## Electron mean free path at 300 K and density for a set of crystals of space group Im-3m

Values of electron mean free path at 300 K and density for 8 crystals of space group Im-3m are given below. They were calculated with the unnamed code at the PBEsol level.

```
crystal,electron mean free path at 300 K (nm),density (g/cm³)
Ta3W5,23.5,18.7
NbW7,22.4,18.1
Nb3W5,22.6,15.3
V3W5,19.2,15.2
V7Pt,7.3,8.8
W3Mo5,13.6,13.8
TiW7,23.8,17.8
V3Mo5,15.1,9.1
```

A longer electron mean free path at 300 K tends to go with a higher density. This is a tendency, not a strict rule. Compare Nb3W5 with NbW7. The electron mean free path at 300 K is 22.6 nm for Nb3W5 and 22.4 nm for NbW7. The density is 15.3 g/cm³ for Nb3W5 and 18.1 g/cm³ for NbW7, so Nb3W5 has the lower density despite its longer electron mean free path at 300 K. Down the group, with only one element changed, the density rises steadily: V3W5 15.2 g/cm³, Nb3W5 15.3 g/cm³, Ta3W5 18.7 g/cm³.